**Lead vacancies: maximum shift of a host atom, maximum gap near the Fermi level and outward shift of the neighbours**

Each row gives one of 14 lead vacancies. The columns hold the maximum shift of a host atom, maximum gap near the Fermi level and outward shift of the neighbours, as calculated with r2SCAN in the unnamed plane-wave code.

| crystal | crystal structure | defect | max. shift of a host atom (Å) | max. gap near the Fermi level (eV) | mean outward shift of neighbours (Å) |
|---|---|---|---|---|---|
| TaFePb2O6 | Fm-3m | Pb vacancy, cell of 39 atoms | 0.1 | 0.84 | 0.07 |
| SnPb3Se4 | Pm-3m | Pb vacancy, cell of 31 atoms | 0.1 | 0.23 | 0.01 |
| Pb7TeSe5S | R3m | Pb vacancy (site 5 of 7), cell of 41 atoms | 0.1 | 0.85 | 0.09 |
| SnPb6Se6S | R3m | Pb vacancy (site 3 of 6), cell of 41 atoms | 0.2 | 0.57 | 0.08 |
| Pb4TeS3 | Amm2 | Pb vacancy (site 1 of 3), cell of 31 atoms | 0.2 | 0.89 | 0.03 |
| Pb7Se2S5 | C2/m | Pb vacancy (site 2 of 4), cell of 27 atoms | 0.2 | 0.97 | 0.13 |
| PbTiO3 | P4mm | Pb vacancy, +2% biaxial strain in the (001) plane, cell of 39 atoms | 0.2 | 2.24 | 0.08 |
| Pb7TeSeS5 | R3m | Pb vacancy (site 4 of 7), cell of 41 atoms | 0.2 | 0.85 | 0.11 |
| ScNbPb2O6 | Amm2 | Pb vacancy, cell of 29 atoms | 0.4 | 3.06 | 0.27 |
| Ti2SnPb3O9 | Cm | Pb vacancy (3-fold site), cell of 44 atoms | 0.5 | 1.99 | 0.14 |
| Sn4Pb2Se3S3 | Pm | Pb vacancy (next to 5 S and 1 Se), cell of 23 atoms | 0.5 | 0.32 | 0.23 |
| MoPbO4 | I4_1/a | Pb vacancy, cell of 23 atoms | 0.7 | 1.89 | 0.23 |
| ScTaPb2O6 | Amm2 | Pb vacancy, cell of 29 atoms | 0.7 | 2.23 | 0.24 |
| CrPb2O5 | C2/m | Pb vacancy (3-fold site), cell of 31 atoms | 0.9 | 1.49 | 0.42 |

The largest outward shift of the neighbours here is 0.42 Å, for the Pb vacancy in CrPb2O5. The smallest is 0.01 Å, for the Pb vacancy in SnPb3Se4. The outward shift of the neighbours and the maximum shift of a host atom tend to rise together. Some crystals do not follow this. Compare the Pb vacancy in Pb7TeSe5S with the Pb vacancy in Pb4TeS3. The outward shift of the neighbours of the Pb vacancy in Pb7TeSe5S is larger, at 0.09 Å versus 0.03 Å. Its maximum shift of a host atom, at 0.1 Å versus 0.2 Å, is smaller all the same. Likewise, the Pb vacancy in ScNbPb2O6 has a larger outward shift of the neighbours than the Pb vacancy in MoPbO4, at 0.27 Å compared with 0.23 Å. Its maximum shift of a host atom of 0.4 Å is nevertheless smaller than the 0.7 Å of the Pb vacancy in MoPbO4. Averaged over the 7 crystals that contain oxygen, the outward shift of the neighbours is 0.21 Å. Averaged over all others, it is 0.10 Å.